## Computed volume per atom and density for crystals of the CsCl type

The table below lists the volume per atom and density of 8 crystals of the CsCl type, calculated with SevenNet-l3i5 in SevenNet 0.13.0. Unlike the other columns, the mean atomic mass comes from the chemical formula, not from the calculations.

```
crystal  volume per atom (Å³)  mean atomic mass (u)  density (g/cm³)
AuMo                     17.2                   146             14.1
AgW                      17.0                   146             14.2
AuPt                     16.9                   196             19.3
PdPt                     15.7                   151             15.9
IrSi                     13.6                   110             13.5
TiNi                     13.5                    53              6.5
ZnCu                     13.0                    64              8.3
LiNi                     10.7                    33              5.1
```

The volume per atom ranges from 10.7 Å³ for LiNi up to 17.2 Å³ for AuMo. In most cases a crystal with a higher mean atomic mass than another also has a larger volume per atom. An exception is AuPt: its mean atomic mass is higher than that of AuMo (196 u against 146 u), yet its volume per atom is smaller (16.9 Å³ against 17.2 Å³).